For 13 crystals that contain iron, the elastic constant C44, Young's modulus and linear thermal expansion coefficient at 300 K given below were computed with UPET 0.3.1 at the PET-OMAD-S level.

| crystal | structure | C44 (GPa) | Young's modulus (GPa) | linear thermal expansion at 300 K (×10⁻⁶/K) |
|---|---|---|---|---|
| FeSi | CsCl type | 139 | 320 | 10.0 |
| VAlFe2 | Heusler | 130 | 326 | 7.9 |
| FeS2 | Pa-3 | 104 | 308 | 8.6 |
| VInFe2 | Heusler | 85 | 210 | 9.8 |
| NbFeAs | half-Heusler | 75 | 210 | 6.7 |
| TiFe | CsCl type | 74 | 230 | 9.1 |
| FeTe2 | Pa-3 | 71 | 189 | 8.0 |
| TaFeSb | half-Heusler | 62 | 198 | 8.4 |
| SrFe2P2 | I4/mmm | 56 | 142 | 11.1 |
| BaFe2As2 | I4/mmm | 45 | 102 | 16.2 |
| NbFeBi | half-Heusler | 40 | 156 | 8.8 |
| NaFeAs | P4/nmm | 25 | 76 | 16.2 |
| Zr2Fe | I4/mcm | 16 | 70 | 7.4 |

VAlFe2 and FeTe2 are almost identical in linear thermal expansion coefficient at 300 K, with 7.9 ×10⁻⁶/K and 8.0 ×10⁻⁶/K, but differ markedly in Young's modulus: 326 GPa against 189 GPa. The linear thermal expansion coefficient at 300 K and the Young's modulus do not appear to be correlated in any systematic way for these crystals. The mean linear thermal expansion coefficient at 300 K is 13.0 ×10⁻⁶/K for the 3 crystals that contain arsenic and 8.9 ×10⁻⁶/K for all others.